Below are 7 crystals that contain arsenic with their estimated Vickers hardness and Debye temperature, as calculated in VASP 6.6.1 with PBEsol.

```
crystal,estimated Vickers hardness (GPa),elastic Debye temperature (K)
Al4SbAs3 (Cm),5.4,349
Al2BAsP2 (I-4m2),8.0,524
GaB5As3P3 (P3m1),13.6,620
AlGaIn2As4 (P3m1),4.6,277
AlGa3Sb3As (R3m),5.0,278
Ga2In3As2P3 (R3m),5.2,301
B4AsP3 (I-42m),23.2,926
```

The Debye temperature ranges from 277 K for AlGaIn2As4 up to 926 K for B4AsP3. Every crystal has the same rank in Debye temperature as in estimated Vickers hardness. Crystals that contain boron (3 of them) have a mean Debye temperature of 690 K, compared with 301 K for the others.